A table of volume per atom, band gap and formation energy for crystals that contain oxygen

In the table that follows, each of 15 crystals that contain oxygen is listed with its volume per atom, band gap and formation energy, as calculated in CP2K 2026.2 with PBE.

| crystal | structure | volume per atom (Å³) | band gap (eV) | formation energy (eV/atom) |
|---|---|---|---|---|
| Ti3Si3S2O2 | C2 | 14.7 | 0.0 | −1.04 |
| ZnAl2PbO6 | P-6m2 | 12.0 | 0.0 | −1.40 |
| Li2PbO3 | C2/c | 11.4 | 0.9 | −1.42 |
| TaInBiSbO8 | Cm | 14.2 | 1.8 | −1.67 |
| MoO3 | P4/nmm | 15.0 | 0.0 | −1.84 |
| SnSiO4 | P2_1/c | 10.2 | 1.6 | −1.91 |
| Na5Li3HfO6 | R3 | 12.2 | 3.0 | −1.92 |
| TaNbVSbO10 | Pm | 16.2 | 0.9 | −2.08 |
| TiSnO4 | F-43m | 27.2 | 3.8 | −2.08 |
| ScBiO3 | Cm | 14.5 | 2.1 | −2.23 |
| Cs2ScTa2O8 | P4/mmm | 17.3 | 0.0 | −2.37 |
| ZrWSi2O8 | Pm | 10.0 | 0.0 | −2.45 |
| Li2TaNbO6 | I4mm | 12.7 | 2.1 | −2.60 |
| HfNb3O8 | Immm | 12.3 | 0.0 | −2.70 |
| YAlO3 | Pnma | 10.4 | 5.7 | −3.33 |

The volume per atom is largest for TiSnO4, at 27.2 Å³, and smallest for ZrWSi2O8, at 10.0 Å³. If we compare the volume per atom with the formation energy, no clear pattern emerges from these crystals. Compare Ti3Si3S2O2 and ScBiO3. Their volume per atom is almost equal (14.7 Å³ and 14.5 Å³), while the formation energy is −1.04 eV/atom for the first and −2.23 eV/atom for the second. With PBE, calculated band gaps usually come out smaller than the measured values. It should be kept in mind that such calculations cannot tell us whether every one of these crystals can be made. Some are known only on paper.